## Computed band gap, ionisation energy, surface energy and electron affinity for films with (11-20) faces

For 11 films with (11-20) faces, we calculated band gap, ionisation energy, surface energy and electron affinity with PBEsol in GPAW 26.7.0. The results are in the table.

```
crystal          crystal structure   film  band gap (eV)  ionisation energy (eV)  surface energy (J/m²)  electron affinity (eV)
YCuSO(11-20)                   R3m  9.5 Å          1.615                     4.2                    1.0                     2.5
SnPbSeS(11-20)                P3m1  8.2 Å          0.595                     4.5                    0.3                     3.9
InCuO2(11-20)             P6_3/mmc  8.3 Å          0.278                     4.6                    1.0                     4.3
In3SbAs2(11-20)               P3m1  8.8 Å          0.764                     4.8                    0.5                     4.0
In3As2P(11-20)                P3m1  8.5 Å          0.980                     5.0                    0.6                     4.0
AlGaBSb3(11-20)               P3m1  4.1 Å          1.226                     5.1                    0.4                     3.9
ZnTe(11-20)               wurtzite  6.4 Å          1.928                     5.5                    0.3                     3.6
RbKCl2(11-20)                 R-3m  4.5 Å          4.622                     6.0                    0.2                     1.4
MgCdSe2(11-20)                P3m1  4.3 Å          2.530                     6.1                    0.4                     3.6
ScInO3(11-20)                  R3m  6.8 Å          2.355                     6.2                    1.0                     3.8
MgSe(11-20)               wurtzite  8.4 Å          2.843                     6.4                    0.5                     3.5
```

In ionisation energy, YCuSO(11-20) sits at the bottom with 4.2 eV. MgSe(11-20) sits at the top with 6.4 eV. In most cases, the crystal with the larger band gap also has the higher ionisation energy. Compare YCuSO(11-20) and In3SbAs2(11-20). YCuSO(11-20) has a larger band gap (1.615 eV, against 0.764 eV for In3SbAs2(11-20)), but a lower ionisation energy (4.2 eV, against 4.8 eV). This also happens for RbKCl2(11-20) and ScInO3(11-20). RbKCl2(11-20) has the larger band gap, 4.622 eV compared with 2.355 eV. Still, the ionisation energy of RbKCl2(11-20) is lower, 6.0 eV compared with 6.2 eV.